For 14 crystals of space group P-4m2 that contain arsenic we calculated the Debye temperature and density with PET-OMAD-S in UPET 0.3.1, and the table collects the results. Keep in mind that the mean atomic mass comes from the formula, not from the calculations.

| crystal | elastic Debye temperature (K) | density (g/cm³) | mean atomic mass (u) |
|---|---|---|---|
| B2SbAs | 498.20 | 5.79 | 55 |
| In2AsP | 258.72 | 5.20 | 84 |
| Ga3InAs4 | 279.15 | 5.38 | 78 |
| Li2MgZnAs2 | 388.81 | 3.86 | 42 |
| In3AgAs2Se2 | 203.16 | 5.67 | 95 |
| Na2MgZnAs2 | 287.21 | 3.73 | 48 |
| Nb2Fe2SbAs | 402.25 | 8.52 | 82 |
| Ga4AsP3 | 374.58 | 4.47 | 56 |
| Al2AsP | 422.01 | 3.07 | 40 |
| Li2Zn2AsP | 430.03 | 4.32 | 42 |
| In6SbAs2P3 | 241.13 | 5.26 | 88 |
| Li2ZnCdAs2 | 326.41 | 5.10 | 57 |
| GaAl3As4 | 348.85 | 4.09 | 56 |
| Ga2AsP | 349.17 | 4.77 | 61 |

Of all the crystals here, B2SbAs has the highest Debye temperature, at 498.20 K, and In3AgAs2Se2 has the lowest, at 203.16 K. As a rough pattern, crystals with a higher mean atomic mass tend to have a lower Debye temperature, though not every pair follows it. Not every pair fits. For Nb2Fe2SbAs the mean atomic mass is 82 u and for Na2MgZnAs2 it is 48 u, so Nb2Fe2SbAs is ahead there. Its Debye temperature, however, is higher: 402.25 K for Nb2Fe2SbAs, 287.21 K for Na2MgZnAs2. For the 4 crystals that contain indium, the Debye temperature averages 245.54 K, compared with 382.75 K for the remaining ones.